Calculations with PBE0 in VASP 6.6.1 were performed for 13 point defects in crystals that contain cadmium, and the resulting maximum atomic spin moment and gap between filled and empty levels are collected in the table below. The geometries were taken from an earlier relaxation with PBEsol.

```
crystal       crystal structure                                                       defect  max. spin moment of an atom (μB)  gap between filled and empty levels (eV)
HgCdTe2                    P3m1  Cd-on-Te antisite (next to 1 Cd and 3 Hg), cell of 36 atoms                              0.00                                      0.32
Mg3CdH5F3                  Amm2                    H vacancy (site 2 of 2), cell of 23 atoms                              0.16                                      1.84
Zn3Cd3Se2S4                P3m1                                   Bi-doped, cell of 36 atoms                              0.20                                      0.70
Al2CdS4                  spinel                                 Al vacancy, cell of 27 atoms                              0.23                                      0.96
CdS                    wurtzite                                   Sb-doped, cell of 36 atoms                              0.28                                      1.20
MgZnCd2Te3Se                 P1                   Cd vacancy (site 1 of 2), cell of 31 atoms                              0.28                                      0.00
Mg2ZnCdS4                    Pm                                    P-doped, cell of 32 atoms                              0.32                                      1.78
Mg3CdTe3Se                 Pmm2                  Mg vacancy (next to 4 Te), cell of 31 atoms                              0.32                                      0.84
MgZn2CdO4                  P3m1                                 Mg vacancy, cell of 31 atoms                              0.41                                      0.00
ZnIn4CdO8                 F-43m                                    N-doped, cell of 28 atoms                              0.53                                      0.00
Cd2AsBr                    P3m1                                   Sb-doped, cell of 36 atoms                              0.62                                      0.77
CdTe                zinc blende                                   Mn-doped, cell of 32 atoms                              4.41                                      2.36
ZnCd2Te3                  I-4m2                                   Mn-doped, cell of 30 atoms                              4.43                                      2.50
```

No consistent connection is found between the gap between filled and empty levels and the maximum atomic spin moment of the crystals listed.